Computed densities of states near the Fermi level for a set of crystals of space group P3m1

Calculations with TPSS in VASP 6.6.1 yielded the densities of states near the Fermi level of 9 crystals of space group P3m1, which are listed below. The structures entering these calculations had been optimized with r2SCAN. The mean atomic mass listed in the table follows from the composition and requires no calculation.

| crystal | DOS within 0.2 eV of the Fermi level (states/eV per atom) | mean atomic mass (u) |
|---|---|---|
| SiC | 0.18 | 20.05 |
| NbSiC2 | 0.24 | 36.25 |
| Si3Ge2PbC2 | 0.16 | 57.59 |
| SnC | 0.22 | 65.36 |
| TaNbMoC3 | 0.47 | 67.64 |
| HfTaNbC3 | 0.28 | 81.40 |
| TiIn2Ag | 0.76 | 96.34 |
| AlW | 0.65 | 105.41 |
| In2AgAu | 0.41 | 133.62 |

The density of states near the Fermi level is highest for TiIn2Ag (0.76 states/eV per atom) and lowest for Si3Ge2PbC2 (0.16 states/eV per atom). There is a tendency for the mean atomic mass to increase along with the density of states near the Fermi level: crystals with a higher density of states near the Fermi level mostly have a higher mean atomic mass. An exception is TiIn2Ag: its density of states near the Fermi level (0.76 states/eV per atom) is higher than that of In2AgAu (0.41 states/eV per atom), yet its mean atomic mass (96.34 u) is lower than that of In2AgAu (133.62 u). The 6 crystals that contain carbon have a mean density of states near the Fermi level of 0.26 states/eV per atom, compared with 0.61 states/eV per atom for the remainder.